For 17 crystals that contain phosphorus, the band gaps were calculated with HSE06@PBE. The program used was GPAW 26.7.0. The table below shows the results. All structures had first been relaxed with rev-vdW-DF2. The properties were then calculated with another method. The column with the mean atomic mass was not calculated. It is obtained from the formula of each crystal.

```
crystal	band gap (eV)	mean atomic mass (u)
Ag2PbPI (P3m1)	1.28	116.2
HgPI2N (Amm2)	1.91	99.9
GePbPBr (Pmn2_1)	0.86	97.7
PtSnP2Se6 (C2)	1.08	85.0
SnPSe3 (C2/m)	0.78	77.3
GePSe3 (C2/m)	1.24	68.1
SiPBr (Ima2)	1.66	46.3
Ga3B3PN5 (P-6m2)	0.53	28.6
GaB2PN2 (Cm)	1.90	25.1
AlBP2 (Pmm2)	1.05	24.9
GaB3P2N2 (P3m1)	1.08	24.0
GaB3P2N2 (Pmm2)	1.06	24.0
AlPN2 (C2/m)	2.24	21.5
AlB3P2N2 (Pmm2)	1.12	18.7
Al3B3PN5 (P-6m2)	0.50	17.9
LiPO3 (R3m)	5.06	17.2
AlB5P2N4 (Cm)	1.44	16.6
```

LiPO3 has the largest band gap, 5.06 eV. Al3B3PN5 has the smallest, 0.50 eV. In this table, the mean atomic mass and the band gap show no clear relation.